Listed are 8 point defects in crystals that contain tin together with their maximum gap near the Fermi level and distance to the site's neighbours. The values were calculated in the unnamed code with HSE06.

```
crystal      crystal structure                             defect  max. gap near the Fermi level (eV)  mean distance to neighbours (Å)
SnS                       Pnma         Se-doped, cell of 32 atoms                               1.455                            2.473
SnO2                    rutile                             25% Pd                               1.837                            1.998
SnTe                 rock salt                            6.25% S                               0.255                            3.125
Sn3TeSe8                     –  Bi-doped, sheet, cell of 36 atoms                               0.771                            2.923
Cu2ZnSnSe4                 I-4         Mo-doped, cell of 32 atoms                               1.118                            2.443
Cu2ZnSnS4                  I-4         As-doped, cell of 32 atoms                               0.932                            2.501
Zn2Sn2Sb3As                 C2         Si-doped, cell of 32 atoms                               0.536                            2.568
Ga4SnSb2Te               I-42m          I-doped, cell of 32 atoms                               0.576                            2.987
```

The largest maximum gap near the Fermi level in the table belongs to SnO2 with 25% Pd (1.837 eV), the smallest to SnTe with 6.25% S (0.255 eV). A tendency can be seen for the maximum gap near the Fermi level to be smaller in those crystals whose distance to the site's neighbours is larger. Se-doped SnS and Mo-doped Cu2ZnSnSe4 illustrate that the relation is not strict: Se-doped SnS has the larger distance to the site's neighbours of the two (2.473 Å against 2.443 Å), yet the larger maximum gap near the Fermi level (1.455 eV against 1.118 eV). Separating the 3 crystals that contain tellurium from the others gives mean maximum gap near the Fermi level values of 0.534 eV and 1.176 eV respectively.